The table lists the effective electron mass and band gap of 8 crystals of three elements, calculated with PW91 in FLEUR MaX-R8.1. Before these calculations, all structures had been relaxed with PBE. Mean atomic masses are taken from the formulas, not from the calculations.

```
crystal,structure,mean atomic mass (u),electron mass (mₑ),band gap (eV)
BaSrO2,P4/mmm,64,0.52,2.327
MgZn3Se4,P-43m,67,0.11,1.392
Sc5In2N7,R-3m,39,0.51,0.792
YNbO4,Cmmm,41,0.89,2.296
HfGeO4,P2/c,53,0.53,3.334
HfNiSi,half-Heusler,88,0.64,0.707
Lu3C2I,P-3m1,113,0.28,0.413
Sc3AlO6,R3,26,2.54,4.322
```

The largest band gap in the table belongs to Sc3AlO6, 4.322 eV, the smallest to Lu3C2I, 0.413 eV. The mean atomic mass mostly falls as the band gap rises: a larger band gap tends to mean a lower mean atomic mass. One exception is BaSrO2. Its band gap is larger than that of Sc5In2N7, 2.327 eV against 0.792 eV, but its mean atomic mass is higher, 64 u against 39 u. Averaged over the 4 crystals that contain oxygen, the band gap is 3.070 eV, against 0.826 eV for the others.